Entries: 11 films with (110) faces. Columns: surface energy and work function, as calculated with PBE in Quantum ESPRESSO.

| crystal | crystal structure | film | surface energy (J/m²) | work function (eV) |
|---|---|---|---|---|
| Fe2CoNi(110) | P4/mmm | 6.2 Å | 1.96 | 4.8 |
| NbNiSi(110) | half-Heusler | 6.0 Å | 1.85 | 4.5 |
| AlCo(110) | CsCl type | 18.1 Å | 2.11 | 4.9 |
| TaWMo2(110) | Heusler | 9.1 Å | 2.91 | 4.6 |
| Li3In(110) | Fm-3m | 9.4 Å | 0.64 | 3.6 |
| NiCu3(110) | Pmmm | 4.1 Å | 1.49 | 4.9 |
| ZrS(110) | P4/nmm | 10.2 Å | 0.59 | 3.1 |
| CuSn4(110) | Ccce | 11.4 Å | 0.43 | 4.1 |
| InBi(110) | zinc blende | 19.3 Å | 0.26 | 4.1 |
| ZrC(110) | rock salt | 10.0 Å | 3.22 | 3.2 |
| TiC(110) | rock salt | 10.7 Å | 3.60 | 4.0 |

The surface energy and the work function show no clear relation in this table. The surface energy is highest for TiC(110) and lowest for InBi(110), at 3.60 J/m² and 0.26 J/m².